We calculated the mean nearest-neighbour distance, work function and surface energy of 15 films that contain nitrogen. The method was PBE. The calculations ran in the unnamed plane-wave code.

| crystal | crystal structure | film | mean nearest-neighbour distance (Å) | work function (eV) | surface energy (J/m²) |
|---|---|---|---|---|---|
| ScAl3Ga2N6(010) | C2/m | 4.5 Å | 2.038 | 4.7 | 2.780 |
| GaInN2(010) | R-3m | 4.8 Å | 2.156 | 4.7 | 1.531 |
| TaN(11-20) | WC type | 8.9 Å | 2.161 | 4.4 | 3.095 |
| AlFe6AsN2(100) | I-42m | 5.2 Å | 1.925 | 4.3 | 1.594 |
| Hf3Ti2N5(100) | C2/m | 4.5 Å | 2.012 | 4.2 | 2.413 |
| TiTaN2(10-10) | P-3m1 | 12.7 Å | 2.139 | 4.1 | 1.871 |
| ScInN2(110) | P4/mmm | 11.5 Å | 2.251 | 3.9 | 0.866 |
| NbN(10-10) | NiAs type | 10.3 Å | 2.171 | 3.7 | 2.227 |
| TaNbN(100) | P4/nmm | 6.3 Å | 2.116 | 3.6 | 2.370 |
| ScN(001) | rock salt | 15.8 Å | 2.218 | 3.6 | 1.174 |
| ZrHfCN(100) | Pmn2_1 | 9.7 Å | 2.187 | 3.5 | 2.688 |
| Hf2CN(010) | C2/m | 4.9 Å | 2.233 | 3.5 | 3.338 |
| Ta3Mo3N4(110) | P4mm | 8.6 Å | 2.099 | 3.5 | 2.019 |
| ZrHfN(100) | Pmn2_1 | 4.9 Å | 2.120 | 3.4 | 2.193 |
| Y2Sc2InN5(100) | C2/m | 19.2 Å | 2.234 | 3.1 | 2.588 |

The highest surface energy in the table belongs to Hf2CN(010), at 3.338 J/m². The lowest belongs to ScInN2(110), at 0.866 J/m². For these crystals, knowing the work function does not help to guess the surface energy. Take the 3 crystals that contain indium. Their surface energies average 1.662 J/m². The remaining crystals average 2.313 J/m².